**Minimum optical phonon frequency, maximum zone-centre phonon frequency without LO shift, bulk modulus and shear modulus in a set of crystals that contain iridium**

The table below gives the minimum optical phonon frequency, maximum zone-centre phonon frequency without LO shift, bulk modulus and shear modulus of 8 crystals that contain iridium, calculated with PET-OMat-S in UPET.

| crystal | structure | min. optical phonon at Γ (cm⁻¹) | max. phonon at Γ, no LO shift (cm⁻¹) | bulk modulus (GPa) | shear modulus (GPa) |
|---|---|---|---|---|---|
| Ir2SiGe | Pmn2_1 | 81.05 | 382.7 | 190 | 77 |
| Al6Pt3Ir | P3m1 | 65.83 | 354.7 | 153 | 73 |
| PdIr4 | C2/m | 110.93 | 200.3 | 285 | 158 |
| TiIrSi2 | Pmc2_1 | 67.91 | 467.6 | 173 | 53 |
| Co4NiCu2Ir | P2/m | 79.87 | 290.2 | 188 | 84 |
| ZrGaIr4 | F-43m | -104.14 | 266.7 | 220 | 39 |
| Ni5Pt2IrSi8 | Pm | 78.19 | 418.2 | 172 | 74 |
| Al5Cu3Ir | Imm2 | 80.09 | 351.4 | 110 | 46 |

Crystals with a higher shear modulus tend, on the whole, to have a higher minimum optical phonon frequency as well. Al6Pt3Ir and Al5Cu3Ir illustrate an exception: the shear modulus of Al6Pt3Ir (73 GPa) is higher than that of Al5Cu3Ir (46 GPa), but the minimum optical phonon frequency of Al6Pt3Ir (65.83 cm⁻¹) is lower than that of Al5Cu3Ir (80.09 cm⁻¹). In the phonon table, imaginary frequencies are listed as negative values. Any such entry indicates that the structure is unstable in this form.